**Table of electron affinity, ionisation energy and minimum direct gap across films with (110) faces**

For 10 films with (110) faces we calculated the electron affinity, ionisation energy and minimum direct gap with revTPSS, using VASP 6.6.1. The results are collected in the table below. Before these calculations, all structures had been relaxed with PBEsol.

| crystal | crystal structure | film | electron affinity (eV) | ionisation energy (eV) | minimum direct gap (eV) |
|---|---|---|---|---|---|
| TiSnS4(110) | Imma | 10.0 Å | 5.3 | 6.246 | 0.968 |
| LiInSe2(110) | I-42d | 6.3 Å | 3.7 | 5.817 | 2.081 |
| AgBr(110) | – | 14 Å, Ag at the surface | 4.4 | 5.297 | 0.969 |
| GaAs(110) | zinc blende | 4.0 Å | 3.6 | 5.238 | 1.780 |
| Zn5Se3O2(110) | – | 10 Å, O at the surface | 4.6 | 5.218 | 0.596 |
| Zn2TeSe(110) | – | 8 Å, Te at the surface | 3.2 | 5.052 | 1.890 |
| SiGe(110) | zinc blende | 9.8 Å, H-capped | 3.5 | 4.584 | 1.039 |
| NaSi2N3(110) | Cmc2_1 | 14.3 Å | 1.1 | 4.408 | 3.453 |
| LaSO(110) | Cmce | 8.0 Å | 1.5 | 3.615 | 2.298 |
| CsKSe(110) | half-Heusler | 14.2 Å | 1.4 | 3.322 | 2.066 |

In most rows, a larger minimum direct gap is paired with a smaller electron affinity. Treat this as a tendency, not a rule. A counterexample: LiInSe2(110) (minimum direct gap 2.081 eV, electron affinity 3.7 eV) and Zn2TeSe(110) (minimum direct gap 1.890 eV, electron affinity 3.2 eV). The minimum direct gap of LiInSe2(110) is larger, yet its electron affinity is larger. The minimum direct gap spans a range from 0.596 eV for Zn5Se3O2(110) up to 3.453 eV for NaSi2N3(110). LiInSe2(110) and CsKSe(110) have nearly the same minimum direct gap (2.081 eV and 2.066 eV), but clearly different electron affinity: 3.7 eV against 1.4 eV.